### Table of density of states near the Fermi level, distance to the site's neighbours and change in volume per atom: point defects in crystals that contain tin

For 10 point defects in crystals that contain tin, density of states near the Fermi level, distance to the site's neighbours and change in volume per atom were calculated with r2SCAN in VASP, and the table gives the results.

```
crystal	crystal structure	defect	DOS within 0.4 eV of the Fermi level (states/eV per atom)	mean distance to neighbours (Å)	change in volume (%)
SiGeSn2	P3m1	25% Bi	0.335	2.9635	4.3
Au5Sn	R32	20% Pd	0.319	2.9296	-3.0
CuAu5Sn6	R-3	20% Zn	0.353	2.8117	-1.0
Ge3Sn	R3m	16.7% P	0.164	2.4543	-1.0
CuAg5Sn2	P2_1/m	25% Bi	0.246	3.0510	2.6
Si2Sn	P3m1	Sb-doped, cell of 36 atoms	0.181	2.6009	0.1
Si5Ge2SnC2	R3m	16.7% B	0.141	2.1491	0.3
GeSn	P-3m1	6.25% P	0.162	2.5923	0.0
SiGe5Sn4	R3m	20% N	0.228	2.3940	-7.0
AuSn	NiAs type	Ir-doped, cell of 32 atoms	0.391	2.7502	-1.7
```

A higher density of states near the Fermi level tends to go with a larger distance to the site's neighbours, though not without exceptions. An exception is Ir-doped AuSn. Its density of states near the Fermi level, 0.391 states/eV per atom, is higher than that of CuAg5Sn2 with 25% Bi, 0.246 states/eV per atom, but its distance to the site's neighbours, 2.7502 Å, is smaller than the 3.0510 Å of CuAg5Sn2 with 25% Bi. Density of states near the Fermi level ranges from 0.141 states/eV per atom for Si5Ge2SnC2 with 16.7% B to 0.391 states/eV per atom for Ir-doped AuSn.